Listed here are 13 crystals of space group P-6m2 that contain sulfur with their lattice parameter a and formation energy. All values were calculated with LDA in the unnamed code.

```
crystal       a (Å)  formation energy (eV/atom)
NbMoSe2S2      3.26                       −0.97
TiNbW2Se4S4    3.26                       −0.95
TaReW2S8       3.18                       −0.93
TaNbW2Se4S4    3.26                       −0.93
TiReS4         3.22                       −0.92
ReW2MoS8       3.12                       −0.90
NbW2MoSe4S4    3.23                       −0.88
NbReS4         3.23                       −0.87
TaMo2SnS8      3.27                       −0.84
ReMoS4         3.11                       −0.77
ReWS4          3.11                       −0.74
TaMo2SnSe6S2   3.30                       −0.60
ReSnS4         3.38                       −0.29
```

Split by whether they contain tin, the crystals give mean values of lattice parameter a of 3.32 Å for the 3 that do and 3.20 Å for those that do not. The lattice parameter a and the formation energy show no clear relation in this table.